For each of 8 point defects in crystals that contain tin, the change in volume per atom and distance to the site's neighbours given in the table were obtained from PBE+D3 calculations carried out with SIESTA 5.4.2.

\begin{tabular}{lrrrr}
\hline
crystal & crystal structure & defect & change in volume (\%) & mean distance to neighbours (Å) \\
\hline
Mg6ZnSnO8 & C2/m & 16.7\% Al & 1.3 & 1.944 \\
GeSnO4 & Cmmm & Sb-doped, cell of 24 atoms & 5.2 & 2.088 \\
SnSiO4 & Cmmm & Bi-doped, cell of 24 atoms & 3.9 & 2.197 \\
BaSn2PbO6 & Amm2 & 16.7\% F & 10.2 & 2.359 \\
SiGe2Sn3N8 & Pm & 12.5\% S & 11.1 & 2.363 \\
Cu2ZnSnS4 & I-4 & 12.5\% Cl & 3.1 & 2.595 \\
Rb2SnF6 & P-3m1 & K-doped, cell of 27 atoms & -1.3 & 2.995 \\
SnSeS & P-3m1 & I-doped, cell of 24 atoms & 3.4 & 3.072 \\
\hline
\end{tabular}

Within this set, the distance to the site's neighbours offers no reliable guide to the change in volume per atom.